Change in volume per atom and maximum gap near the Fermi level calculated for point defects in crystals that contain selenium

Using the unnamed code, the change in volume per atom and maximum gap near the Fermi level were calculated at the r2SCAN+D3(BJ) level for 9 point defects in crystals that contain selenium, and the values are summarised in the following table.

```
crystal   crystal structure                      defect  change in volume (%)  max. gap near the Fermi level (eV)
Bi2Se3                 R-3m  Sr-doped, cell of 35 atoms                   0.0                                0.89
MgSe              rock salt  Te-doped, cell of 54 atoms                   1.1                                2.35
W2SeS3                P-3m1                    16.7% As                   0.8                                0.60
InSe                    R3m                      25% Al                  -4.3                                1.18
Mo4Se5S3                 Cm   W-doped, cell of 24 atoms                   0.1                                0.98
MoSeS                P6_3mc  Nb-doped, cell of 24 atoms                   0.5                                0.53
SnSe2             CdI2 type  Na-doped, cell of 27 atoms                  -3.0                                0.67
HfSe2             CdI2 type                      25% In                   0.1                                0.52
GaSe                  P-6m2  Co-doped, cell of 32 atoms                  -1.4                                0.30
```

- At 1.1 %, the change in volume per atom of Te-doped MgSe is the largest in the set. The smallest value, -4.3 %, belongs to InSe with 25% Al.
- No clear relationship between the change in volume per atom and the maximum gap near the Fermi level is apparent in this table.
- Separating the table into the 3 crystals that contain sulfur and the others gives mean changes in volume per atom of 0.5 % and -1.2 % respectively.